**Calculated maximum shift of a host atom and outward shift of the neighbours of point defects in crystals that contain indium**

Each of the 9 point defects in crystals that contain indium below is given with its maximum shift of a host atom and outward shift of the neighbours. These were calculated with PBE in GPAW.

| crystal | crystal structure | defect | max. shift of a host atom (Å) | mean outward shift of neighbours (Å) |
|---|---|---|---|---|
| Zr2Al3In3 | P-4m2 | Al-on-In antisite (next to 4 Al, 4 In and 4 Zr), cell of 32 atoms | 0.07 | −0.1 |
| AlIn3P4 | P-43m | Al vacancy, cell of 31 atoms | 0.06 | −0.1 |
| In4Sb2AsP | Pm | As-on-Sb antisite (site 2 of 2), cell of 32 atoms | 0.14 | −0.1 |
| AlInB2P4 | R3m | P vacancy (next to 1 Al and 3 B), cell of 31 atoms | 0.95 | 0.6 |
| ScAlInN3 | P3m1 | Al vacancy, cell of 23 atoms | 0.18 | 0.1 |
| Ga2InBi3 | P3m1 | Bi vacancy (next to 1 Ga and 3 In), cell of 23 atoms | 0.65 | −0.4 |
| Sc4AlInN6 | Cmmm | N vacancy (site 1 of 4), cell of 23 atoms | 0.28 | 0.0 |
| GaInBiAs | R3m | Bi vacancy, cell of 27 atoms | 0.63 | −0.3 |
| Ga5In2As7 | Cm | In-on-As antisite (site 2 of 7), cell of 28 atoms | 0.15 | 0.1 |

The maximum shift of a host atom does not follow the outward shift of the neighbours in any clear way.